We calculated the minimum direct gaps of 10 crystals of space group Amm2 with PBEsol in VASP. The results are collected in the table below. Before these calculations, the structures had been relaxed with PBE, which is a different method. Only the mean atomic mass does not come from the calculations. It is computed from the formula.

```
crystal,minimum direct gap (eV),mean atomic mass (u)
MgZnSi4O10,4.21,23
MgV2SiO8,0.78,24
MgV2SnO8,0.79,31
MgZnGe4O10,1.81,34
MgZn3O4,1.17,36
Zr3TiO8,2.86,37
Na12CuAgAu2O8,1.41,40
MgZnSn4O10,1.32,45
Hf3SnO8,2.79,65
Zr3TiSe8,0.68,79
```

For these crystals, the minimum direct gap and the mean atomic mass are not related in any obvious way. Among these crystals, the minimum direct gap ranges from 0.68 eV for Zr3TiSe8 to 4.21 eV for MgZnSi4O10.